**Calculated densities of states near the Fermi level of crystals that contain antimony**

The table below holds the densities of states near the Fermi level of 8 crystals that contain antimony, obtained from WC calculations performed in FLEUR MaX-R8.1. The crystal structures were relaxed beforehand with r2SCAN. Mean atomic masses follow from the composition and are not outputs of the calculations.

```
crystal	mean atomic mass (u)	DOS within 0.2 eV of the Fermi level (states/eV per atom)
CdSb (P4/mmm)	117	0.470
AlSb (R-3m)	74	0.533
FeSb (P6/mmm)	89	0.921
PdSb4 (Ccce)	119	0.623
GaSb (R-3m)	96	0.050
SrSn2Sb2 (P-3m1)	114	0.539
CoPdSbAs (Pmm2)	91	0.592
GaSb (rock salt)	96	0.572
```

Knowing the mean atomic mass of a crystal in this table says little about its density of states near the Fermi level. At the extremes of density of states near the Fermi level lie FeSb, with 0.921 states/eV per atom, and GaSb (R-3m), with 0.050 states/eV per atom.